**Crystals of space group R-3m that contain sulfur: elastic constant C44 and Young's modulus**

The table lists elastic constant C44 and Young's modulus for 11 crystals of space group R-3m that contain sulfur. All values were calculated with PBEsol in VASP.

```
crystal    C44 (GPa)  Young's modulus (GPa)
LuAgS2          5.28                  48.14
Cs2CdS2O6      16.79                  48.45
ScInS2         28.61                  79.28
KYS2           28.72                  74.29
CsLuS2         29.28                  74.06
LiScS2         30.95                  98.21
BaMgS2         34.80                  68.72
NaTiS2         40.99                 104.80
SrMgS2         41.66                  91.39
CaMgS2         47.47                 108.92
Hf2Ni3S2       53.41                 157.52
```

The Young's modulus and the elastic constant C44 tend to rise together. Crystals with a higher Young's modulus mostly have a higher elastic constant C44. Compare ScInS2 with BaMgS2. The Young's modulus of ScInS2 is higher, at 79.28 GPa against 68.72 GPa. The elastic constant C44 of ScInS2 is lower, at 28.61 GPa against 34.80 GPa. This breaks the trend. No crystal here exceeds Hf2Ni3S2 in Young's modulus, at 157.52 GPa. None falls below LuAgS2, at 48.14 GPa.